Calculations with optB88-vdW, run in VASP 6.6.1, supplied the transverse speed of sound, volume per atom and longitudinal speed of sound of the 9 crystals with the Heusler structure collected in the table below.

```
crystal  transverse speed of sound (km/s)  volume per atom (Å³)  longitudinal speed of sound (km/s)
Mg2AuAs                             2.009                18.875                                3.94
TaNbW2                              2.261                16.970                                4.73
TiTaW2                              1.980                16.515                                4.47
TaW2Mo                              2.607                16.474                                5.05
NbAlRu2                             3.558                14.775                                6.52
TaAlRu2                             3.345                14.768                                6.00
Li2TiAl                             4.253                14.750                                6.90
AlRu2Mo                             2.813                14.303                                6.04
Al2CoNi                             3.137                11.823                                6.35
```

The volume per atom spans a range from 11.823 Å³ for Al2CoNi up to 18.875 Å³ for Mg2AuAs. The longitudinal speed of sound and the volume per atom tend to pull in opposite directions: where the longitudinal speed of sound is higher, the volume per atom is usually smaller.

The trend does not always hold. NbAlRu2 has a higher longitudinal speed of sound than AlRu2Mo (6.52 km/s against 6.04 km/s), yet its volume per atom is larger: 14.775 Å³ compared with 14.303 Å³. Another counterexample comes from Li2TiAl and Al2CoNi. Although Li2TiAl has a higher longitudinal speed of sound (6.90 km/s versus 6.35 km/s), its volume per atom is larger than that of Al2CoNi, at 14.750 Å³ against 11.823 Å³. A mean volume per atom of 14.084 Å³ for the 5 crystals that contain aluminium stands against 17.209 Å³ for all the others.